Computed values of Fermi velocity and lattice parameter a for crystals with the bcc structure

The 9 crystals with the bcc structure in the table below are compared by their Fermi velocity and lattice parameter a, which were computed with GPAW at the RPBE level.

```
crystal  mean Fermi velocity (×10⁵ m/s)  a (Å)
Sb                                 13.8   3.81
W                                   7.9   3.19
Mo                                  7.6   3.17
Ta                                  5.7   3.34
Nb                                  5.4   3.32
Fe                                  3.8   2.87
V                                   3.8   3.03
Ru                                  3.5   3.07
Ni                                  2.7   2.83
```

The lattice parameter a ranges from 2.83 Å for Ni, which has the smallest lattice parameter a, up to 3.81 Å for Sb, which has the largest lattice parameter a. There is a tendency in the table for a higher Fermi velocity to go together with a larger lattice parameter a, even if not every crystal fits it. Not all crystals fit this pattern, as the case of W and Ta shows: the Fermi velocity of W is higher (7.9 ×10⁵ m/s against 5.7 ×10⁵ m/s), while its lattice parameter a is smaller (3.19 Å against 3.34 Å).